To get a feel for how such data can be read, we start from a table of 10 crystals that contain barium. Their formation energy and mean nearest-neighbour distance were calculated with PET-MAD-S 1.6+D3(BJ) in UPET.

\begin{tabular}{lrr}
\hline
crystal & formation energy (eV/atom) & mean nearest-neighbour distance (Å) \\
\hline
BaCaF4 (R-3m) & -4.22 & 2.41 \\
BaSrI2F2 (R-3m) & -3.01 & 2.96 \\
BaSrCl2F2 (Imma) & -3.70 & 2.73 \\
BaTiS4 (C2/c) & -1.63 & 2.33 \\
BaZn2F6 (P-3m1) & -2.99 & 2.09 \\
Ba2ZnS3 (Pnma) & -2.08 & 2.61 \\
BaSnF4 (P4/nmm) & -3.40 & 2.32 \\
Ba2ZnBi2 (Ibam) & -0.95 & 3.06 \\
Ba2ZnAs2 (Ibam) & -1.19 & 2.84 \\
Ba3SrH6Se12N2 (P-6) & -0.60 & 1.90 \\
\hline
\end{tabular}

Of all the crystals listed, Ba3SrH6Se12N2 has the highest formation energy (-0.60 eV/atom) and BaCaF4 the lowest (-4.22 eV/atom). Knowing the formation energy of a crystal in this table does not tell us much about its mean nearest-neighbour distance, since the two show no clear relation here. If we separate the crystals that contain fluorine from the others, we find a mean formation energy of -3.46 eV/atom for these 5 and -1.29 eV/atom for the remaining ones.